**Calculated minimum direct gap, electron affinity and ionisation energy of films with (11-20) faces**

Calculations with PBEsol in the unnamed plane-wave code yield the minimum direct gap, electron affinity and ionisation energy of 9 films with (11-20) faces, which the table collects.

| crystal | crystal structure | film | minimum direct gap (eV) | electron affinity (eV) | ionisation energy (eV) |
|---|---|---|---|---|---|
| Mg3N2(11-20) | R-3c | 5.4 Å | 0.2 | 2.702 | 2.9 |
| BaMg2As2(11-20) | P-3m1 | 6.7 Å | 0.9 | 3.238 | 3.9 |
| ScAl2InN4(11-20) | P3m1 | 6.6 Å | 1.5 | 3.359 | 4.9 |
| GeSn(11-20) | P3m1 | 4.3 Å, H-capped | 1.8 | 3.463 | 4.9 |
| AlIn2Sb2As(11-20) | P3m1 | 4.4 Å | 1.4 | 3.751 | 5.1 |
| In3AsP2(11-20) | P3m1 | 4.2 Å | 1.8 | 3.642 | 5.3 |
| HgCdTe2(11-20) | P3m1 | 4.6 Å | 1.9 | 3.429 | 5.4 |
| GaN(11-20) | wurtzite | 4.8 Å | 1.3 | 4.353 | 5.7 |
| In2O3(11-20) | R-3c | 5.5 Å | 0.9 | 5.637 | 6.5 |

With 6.5 eV, In2O3(11-20) has the highest ionisation energy of all, while the ionisation energy of Mg3N2(11-20), 2.9 eV, is the lowest in the table. In most cases, where the electron affinity is larger, the ionisation energy is higher too. Compare AlIn2Sb2As(11-20) and HgCdTe2(11-20): the first has the larger electron affinity, 3.751 eV against 3.429 eV, but its ionisation energy is lower, 5.1 eV against 5.4 eV.